## Calculated elastic constant C44, density and Young's modulus of crystals that contain silicon

Below are elastic constant C44, density and Young's modulus of 17 crystals that contain silicon, all computed with PET-OMat-S in UPET 0.3.1.

| crystal | structure | C44 (GPa) | density (g/cm³) | Young's modulus (GPa) |
|---|---|---|---|---|
| Si4SnC5 | R3m | 132.2 | 4.2 | 355.0 |
| Ru3WSi2 | P4/mmm | 114.4 | 11.2 | 323.3 |
| Si2SnC3 | I-4m2 | 162.2 | 4.8 | 321.7 |
| NbWSi | P-62m | 129.6 | 10.8 | 283.6 |
| V6PtSi | Pm-3 | 69.8 | 8.2 | 235.6 |
| Ti3MoSi2 | P-3m1 | 48.0 | 5.5 | 163.1 |
| Mn2Al2GaSi | P4mm | 47.9 | 5.0 | 155.5 |
| Zr3SiC4 | P6_3mc | 79.3 | 5.1 | 155.0 |
| Hf3Ta2Si | P6_3/mmc | 61.3 | 12.7 | 150.8 |
| NiRu3Si8 | Pm-3m | 66.3 | 5.5 | 137.5 |
| Ta8Si7C | Fm-3m | 26.9 | 10.4 | 134.2 |
| TiPdSi4 | R-3m | 67.4 | 4.6 | 133.8 |
| Si9Pb | R3m | 39.9 | 3.5 | 111.4 |
| FeRuSi4 | R-3m | 65.5 | 5.3 | 107.2 |
| Ni2RuSi6 | P-3m1 | 32.6 | 5.1 | 88.3 |
| Si3GeSn4 | R3m | 17.3 | 4.6 | 51.7 |
| PdSi | CsCl type | 18.3 | 7.8 | 48.8 |

The Young's modulus does not follow the density in any clear way. The density is highest for Hf3Ta2Si, at 12.7 g/cm³, and lowest for Si9Pb, at 3.5 g/cm³.